# Results for films that contain molybdenum: surface energy and mean nearest-neighbour distance

Calculations with EAM in LAMMPS gave the surface energy and mean nearest-neighbour distance listed here for 15 films that contain molybdenum.

| crystal | crystal structure | film | surface energy (J/m²) | mean nearest-neighbour distance (Å) |
|---|---|---|---|---|
| Ta2WMo2(100) | C2/m | 19.4 Å | 2.4 | 2.734 |
| Ta5CoMo4(110) | P4/mmm | 4.5 Å | 2.1 | 2.684 |
| WMo5(100) | C2/m | 15.4 Å | 2.5 | 2.694 |
| AgMo4(010) | Fmmm | 8.8 Å | 1.8 | 2.720 |
| W3Mo(010) | Cmmm | 6.7 Å | 2.5 | 2.717 |
| TaWMo(010) | Cmmm | 20.3 Å | 2.3 | 2.750 |
| W2Mo(100) | Cmmm | 9.0 Å | 2.4 | 2.711 |
| WMo6(001) | C2/m | 5.2 Å | 2.6 | 2.662 |
| W4Mo3(110) | I4/mmm | 8.9 Å | 2.4 | 2.709 |
| Ti2Mo5(100) | C2/m | 9.8 Å | 1.9 | 2.711 |
| WMo2(10-10) | CdI2 type | 7.6 Å | 2.6 | 2.671 |
| Ta2CoMo(110) | Heusler | 4.5 Å | 2.0 | 2.605 |
| W5Mo(100) | C2/m | 9.5 Å | 3.1 | 2.724 |
| W2Mo3(100) | C2/m | 19.2 Å | 2.5 | 2.708 |
| TaMo(100) | Cmmm | 8.1 Å | 2.5 | 2.746 |

At the top of the range in surface energy stood W5Mo(100) with 3.1 J/m², and at the bottom AgMo4(010) with 1.8 J/m². In this set, the surface energy did not follow the mean nearest-neighbour distance in any recognisable pattern.